**Lattice parameter a, band gap and lattice parameter b of crystals of space group P1**

For 9 crystals of space group P1, the table gives lattice parameter a, band gap and lattice parameter b. The values come from vdW-DF-C09 calculations run in SIESTA 5.4.2. Unlike the other columns, the mean atomic mass needs no calculation beyond the formula.

```
crystal        a (Å)  band gap (eV)  mean atomic mass (u)  b (Å)
Si4Ge4Sn3Pb     7.30           0.00                 80.52  7.314
ZnCu2GeTe2Se2   5.85           0.00                 84.78  5.848
Si4Ge4SnPb3     7.36           0.00                 95.26  7.483
ZnAg2GeTe2Se2   6.32           0.41                 95.86  6.006
GeSnS2          5.72           0.67                 63.86  5.720
Li2ZnGeTe2Se2   6.14           1.24                 70.63  6.134
Sr3CaZn2W2O12   5.57           3.06                 49.67  5.586
SrCa3Zn2W2O12   5.46           3.11                 44.91  5.592
ZrHf2SnO8       5.12           3.14                 57.91  5.146
```

As a rule, the entries with a larger lattice parameter a are also those with a larger lattice parameter b. The trend does not hold for ZnAg2GeTe2Se2 and Li2ZnGeTe2Se2. Although the lattice parameter a of ZnAg2GeTe2Se2 is larger (6.32 Å versus 6.14 Å), its lattice parameter b is smaller (6.006 Å versus 6.134 Å). A mean lattice parameter a of 6.45 Å holds for the 6 crystals that contain germanium, against 5.38 Å for the rest. Lattice parameter a ranges from 5.12 Å for ZrHf2SnO8 up to 7.36 Å for Si4Ge4SnPb3.